Crystals that contain hydrogen compared by formation energy and net spin moment per atom

Here 7 crystals that contain hydrogen appear with their formation energy and net spin moment per atom, each computed with PBEsol using GPAW 26.7.0.

```
crystal      structure  formation energy (eV/atom)  net moment per atom (μB)
CuSiH2O4            Pm                      -1.523                      0.12
TiCdH3F3          Pmmm                      -1.412                      0.05
ZnCuH4S2O10        P-1                      -1.258                      0.06
NiHO2             Cmcm                      -0.926                      0.00
Ti4H7F           P-43m                      -0.762                      0.14
CoNi3H4          Pm-3m                      -0.086                      0.12
RbFeH4          P4/mmm                       0.124                      0.00
```

The table reveals no clear link between the net spin moment per atom and the formation energy.

These results say nothing about whether every crystal here can actually be made. Some are known only from calculations.